### Tabulated minimum direct gap, ionisation energy and mean nearest-neighbour distance for films that contain phosphorus

Here we turn to 12 films that contain phosphorus. Their minimum direct gap, ionisation energy and mean nearest-neighbour distance, as listed in the table, come from calculations with PBEsol performed in GPAW 26.7.0.

```
crystal	crystal structure	film	minimum direct gap (eV)	ionisation energy (eV)	mean nearest-neighbour distance (Å)
In2AsP(11-20)	P3m1	4.2 Å	1.819	5.45	2.51
Al2InP3(010)	Imm2	11.9 Å	1.666	5.54	2.38
Al2AsP(010)	Pmc2_1	20.4 Å	1.534	5.38	2.39
AlP(110)	zinc blende	7.7 Å	1.729	5.79	2.34
K4ZnAsP(11-20)	R3m	14.1 Å	0.481	2.87	2.79
In2BiP(11-20)	R3m	8.8 Å	0.647	4.55	2.63
RbKZn2P2(11-20)	–	8 Å, Rb at the surface	1.308	3.45	2.55
Ba5P4(001)	Pnma	8.4 Å	0.915	2.20	2.92
Al2InAsP2(100)	Imm2	4.0 Å	1.959	5.70	2.36
SrZn2P2(11-20)	P-3m1	6.1 Å	0.795	3.92	2.50
SiGeP2(010)	Cm	3.5 Å	0.994	5.04	2.23
Li3P(10-10)	P6_3/mmc	14.6 Å	0.416	3.86	2.38
```

No crystal in the table exceeds Ba5P4(001) in mean nearest-neighbour distance (2.92 Å), and none falls below SiGeP2(010) (2.23 Å). Crystals with a higher ionisation energy tend to have a smaller mean nearest-neighbour distance. Counter to this trend, the ionisation energy of In2AsP(11-20) (5.45 eV) is higher than that of Li3P(10-10) (3.86 eV), and yet the mean nearest-neighbour distance of In2AsP(11-20) (2.51 Å) is larger than that of Li3P(10-10) (2.38 Å).